# Computed effective electron mass and band gap for crystals that contain scandium

Calculated with PBEsol in GPAW, the effective electron mass and band gap of 13 crystals that contain scandium are collected in the table below. All calculations start from structures previously relaxed with PBE. Unlike the other columns, the mean atomic mass comes from the formula rather than from the calculations.

| crystal | electron mass (mₑ) | mean atomic mass (u) | band gap (eV) |
|---|---|---|---|
| Sc2AlGaO6 (Cm) | 0.53 | 28.26 | 2.724 |
| MgSc4ZnO8 (F-43m) | 0.53 | 28.39 | 3.455 |
| BaScAlB2O7 (R3) | 0.57 | 28.57 | 4.531 |
| ScGaO3 (C2/m) | 0.42 | 32.54 | 3.258 |
| ScAlGa2N4 (Pm) | 0.27 | 33.43 | 2.624 |
| ScAl4GaIn2N8 (Cm) | 0.23 | 35.27 | 1.874 |
| Sc2CdO4 (spinel) | 0.35 | 38.05 | 2.651 |
| ScGa2InO6 (R3) | 0.28 | 39.52 | 2.498 |
| Y3Sc2InN6 (P3m1) | 0.33 | 46.29 | 0.439 |
| Sr2ScTaO6 (C2/m) | 0.67 | 49.71 | 3.297 |
| ScBBi2O6 (R3) | 1.20 | 56.97 | 2.858 |
| ScGaBi2O6 (R3) | 0.61 | 62.86 | 2.909 |
| ScTaPb2O6 (Pmm2) | 0.34 | 73.63 | 2.403 |

The effective electron mass and the band gap tend to rise together: crystals with a larger effective electron mass mostly show a larger band gap. Compare ScBBi2O6 and MgSc4ZnO8. Although the effective electron mass of ScBBi2O6 is larger (1.20 mₑ against 0.53 mₑ), its band gap (2.858 eV) is smaller than the 3.455 eV of MgSc4ZnO8. Likewise, Y3Sc2InN6 has a larger effective electron mass than ScAlGa2N4 (0.33 mₑ and 0.27 mₑ, respectively), but the band gap of Y3Sc2InN6 is smaller, at 0.439 eV against 2.624 eV. The 3 crystals that contain indium have a mean band gap of 1.604 eV, the others one of 3.071 eV. Of all entries, BaScAlB2O7 shows the largest band gap and Y3Sc2InN6 the smallest, with 4.531 eV and 0.439 eV respectively. Whether every one of these crystals can actually be made is not something these calculations can show. Some of them exist only on paper.